This section reports the minimum direct gaps of 6 crystals that contain lead. The values were computed at the LDA level using GPAW 26.7.0 with local orbitals. Structural relaxation preceded these calculations and was done with r2SCAN+rVV10. Mean atomic masses are taken from the formula of each crystal.

| crystal | structure | minimum direct gap (eV) | mean atomic mass (u) |
|---|---|---|---|
| BePbS2 | P-6m2 | 1.14 | 70.1 |
| CdPbO2 | P4/nmm | 1.51 | 87.9 |
| YPbPI2 | P-6m2 | 0.82 | 116.2 |
| Pb4Se3S | Pmm2 | 0.27 | 137.2 |
| Pb4TeSe2S | Pm | 0.39 | 143.3 |
| Pb2TeSe | Pmn2_1 | 0.47 | 155.2 |

A higher mean atomic mass usually goes together with a smaller minimum direct gap in this table. The tendency does not hold for Pb2TeSe and Pb4Se3S: Pb2TeSe has the higher mean atomic mass, 155.2 u against 137.2 u, but a larger minimum direct gap, 0.47 eV against 0.27 eV. The 3 crystals that contain selenium have a mean minimum direct gap of 0.38 eV. For the others, the mean is 1.16 eV.